## Calculated mean nearest-neighbour distance and band gap of films with (100) faces

All values in the table were calculated with PBE+D4 using CP2K 2026.2. They cover the mean nearest-neighbour distance and band gap of 6 films with (100) faces.

```
crystal       crystal structure                    film  mean nearest-neighbour distance (Å)  band gap (eV)
Ca3TlHg(100)                  –  8 Å, Tl at the surface                                3.188            0.0
Ca3Hg2(100)                   –  8 Å, Hg at the surface                                3.120            0.0
Ca3AgHg(100)                  –  8 Å, Ag at the surface                                3.060            0.0
In3SbP2(100)               Imm2                   8.7 Å                                2.599            1.1
Cu2IN(100)                   C2                   4.7 Å                                1.957            0.4
P3N5(100)                  Imm2                   5.2 Å                                1.578            1.6
```

Crystals with a larger mean nearest-neighbour distance tend to have a smaller band gap. In3SbP2(100) and Cu2IN(100) do not follow this: In3SbP2(100) has the larger mean nearest-neighbour distance (2.599 Å against 1.957 Å), but its band gap is larger (1.1 eV against 0.4 eV). Crystals that contain calcium, 3 in total, average 0.0 eV in band gap. The remaining crystals average 1.0 eV.